Elastic constant C11, bulk modulus and lattice parameter a of crystals with the half-Heusler structure

We begin with a table of 18 crystals with the half-Heusler structure and their elastic constant C11, bulk modulus and lattice parameter a. The values come from calculations with MACE-MPA-0, carried out in MACE 0.3.16.

| crystal | C11 (GPa) | bulk modulus (GPa) | a (Å) |
|---|---|---|---|
| ZrCoAs | 308.98 | 193.47 | 5.841 |
| ZrCoP | 282.53 | 191.93 | 5.690 |
| VPtSi | 219.97 | 188.84 | 5.787 |
| TiOsTe | 248.46 | 186.61 | 6.146 |
| HfCoSi | 291.39 | 185.48 | 5.758 |
| TiRuTe | 237.05 | 173.09 | 6.165 |
| HfNiSi | 255.13 | 162.55 | 5.766 |
| VMoSi | 167.19 | 141.15 | 5.815 |
| NiSiGe | 185.36 | 126.59 | 5.624 |
| ScRhSe | 152.42 | 119.88 | 6.113 |
| YNiBi | 175.72 | 97.54 | 6.503 |
| LuNiBi | 168.35 | 95.10 | 6.404 |
| LuAuSn | 141.29 | 94.79 | 6.640 |
| ZnAlPd | 97.37 | 88.22 | 5.949 |
| ScAlAu | 96.58 | 68.27 | 6.339 |
| YAlAu | 96.62 | 64.07 | 6.649 |
| CdPtPb | 76.73 | 55.28 | 6.632 |
| LiInGe | 67.58 | 43.17 | 6.369 |

The bulk modulus of ZrCoAs, 193.47 GPa, is the highest in the table, while that of LiInGe, 43.17 GPa, is the lowest. There is a tendency in the table for the elastic constant C11 to be higher where the bulk modulus is higher. An exception is VPtSi. Its bulk modulus (188.84 GPa) is higher than that of HfNiSi (162.55 GPa), while its elastic constant C11 (219.97 GPa) is lower than that of HfNiSi (255.13 GPa). The tendency does not hold for VMoSi and YNiBi either. Of the two, VMoSi has the higher bulk modulus, 141.15 GPa against 97.54 GPa for YNiBi, while its elastic constant C11, 167.19 GPa, is lower than the 175.72 GPa found for YNiBi. On average, the bulk modulus is 190.29 GPa for the 3 crystals that contain cobalt and 113.68 GPa for the rest.